Films with (001) faces that contain indium: band gap and mean nearest-neighbour distance

We calculated the band gap and mean nearest-neighbour distance of 10 films with (001) faces that contain indium. The method was r2SCAN, and the program was VASP 6.6.1.

| crystal | crystal structure | film | band gap (eV) | mean nearest-neighbour distance (Å) |
|---|---|---|---|---|
| In(001) | bcc | 7.4 Å | 0.0 | 3.219 |
| InI(001) | Cmcm | 11.7 Å | 2.1 | 3.190 |
| MgInBr3(001) | Pnma | 7.6 Å | 3.5 | 2.726 |
| In3Ru(001) | P4_2/mnm | 10.8 Å | 0.0 | 2.678 |
| In2Ni3Bi2(001) | C2/m | 15.4 Å | 0.0 | 2.609 |
| InAs(001) | Pa-3 | 3.7 Å | 2.0 | 2.594 |
| In2Ni3Sb2(001) | C2/m | 9.9 Å | 0.0 | 2.520 |
| InN(001) | rock salt | 7.0 Å | 0.0 | 2.314 |
| In2O3(001) | C2/m | 13.2 Å | 1.3 | 2.127 |
| InAlN2(001) | – | 8 Å, In at the surface | 0.3 | 2.020 |

In mean nearest-neighbour distance, In2Ni3Bi2(001) and InAs(001) are almost the same, with 2.609 Å and 2.594 Å. In band gap, they differ markedly, with 0.0 eV and 2.0 eV. Knowing the mean nearest-neighbour distance of a crystal in this table does not help predict its band gap.